Calculated longitudinal speed of sound, minimum direct gap and lattice parameter a of crystals with the half-Heusler structure

For 12 crystals with the half-Heusler structure, we calculated the longitudinal speed of sound, minimum direct gap and lattice parameter a with PBE, using the unnamed plane-wave code, and the results are collected in the table below.

| crystal | longitudinal speed of sound (km/s) | minimum direct gap (eV) | a (Å) |
|---|---|---|---|
| TiNiSi | 7.395 | 1.3 | 5.58 |
| TiNiGe | 6.253 | 1.4 | 5.67 |
| LiZnP | 6.044 | 1.5 | 5.75 |
| TiNiSn | 5.506 | 1.2 | 5.95 |
| TiPtSi | 5.406 | 1.7 | 5.90 |
| NbRuSb | 5.389 | 1.4 | 6.19 |
| VRuSb | 5.228 | 1.0 | 6.04 |
| CaMgGe | 5.213 | 1.2 | 6.79 |
| ZrPtSi | 5.126 | 1.9 | 6.13 |
| TaFeSb | 5.104 | 1.5 | 5.95 |
| TaRuSb | 4.893 | 1.8 | 6.19 |
| HfPtSi | 4.588 | 2.1 | 6.11 |

- The longitudinal speed of sound ranges from 4.588 km/s for HfPtSi up to 7.395 km/s for TiNiSi.
- As a rule, though not without exceptions, a larger lattice parameter a goes along with a lower longitudinal speed of sound in this set.
- Compare NbRuSb with TaFeSb. The lattice parameter a is larger for NbRuSb (6.19 Å against 5.95 Å), but the longitudinal speed of sound of NbRuSb is higher (5.389 km/s against 5.104 km/s).